Minimum direct gap, ionisation energy and electron affinity in films with (11-20) faces

Calculations with PBEsol in SIESTA give the minimum direct gap, ionisation energy and electron affinity shown here. The set holds 7 films with (11-20) faces. Before these calculations, the crystal structures had been relaxed with another method, r2SCAN.

```json
[
  {"crystal": "Cd4Te2SeS(11-20)", "crystal structure": "R3m", "film": "4.4 Å", "minimum direct gap (eV)": 2.23, "ionisation energy (eV)": 5.69, "electron affinity (eV)": 3.46},
  {"crystal": "MgZnO2(11-20)", "crystal structure": "R3m", "film": "9.7 Å", "minimum direct gap (eV)": 2.10, "ionisation energy (eV)": 5.39, "electron affinity (eV)": 3.38},
  {"crystal": "MgPbSeS(11-20)", "crystal structure": "P-6m2", "film": "3.9 Å", "minimum direct gap (eV)": 1.99, "ionisation energy (eV)": 5.38, "electron affinity (eV)": 3.38},
  {"crystal": "Sn3TeSeS(11-20)", "crystal structure": "P3m1", "film": "8.5 Å", "minimum direct gap (eV)": 1.15, "ionisation energy (eV)": 4.51, "electron affinity (eV)": 3.67},
  {"crystal": "Al3GaBiAs3(11-20)", "crystal structure": "R3m", "film": "10.3 Å", "minimum direct gap (eV)": 0.80, "ionisation energy (eV)": 4.58, "electron affinity (eV)": 4.19},
  {"crystal": "GaIn4As5(11-20)", "crystal structure": "R3m", "film": "6.4 Å", "minimum direct gap (eV)": 0.76, "ionisation energy (eV)": 4.96, "electron affinity (eV)": 4.46},
  {"crystal": "Si3C(11-20)", "crystal structure": "P3m1", "film": "8.4 Å", "minimum direct gap (eV)": 0.47, "ionisation energy (eV)": 4.64, "electron affinity (eV)": 4.43}
]
```

As a rule, a larger electron affinity goes with a smaller minimum direct gap. Some crystals may not follow it. One exception is Cd4Te2SeS(11-20) compared with MgPbSeS(11-20). The electron affinity of Cd4Te2SeS(11-20) is larger (3.46 eV against 3.38 eV). Its minimum direct gap, 2.23 eV, is still larger than the 1.99 eV of MgPbSeS(11-20).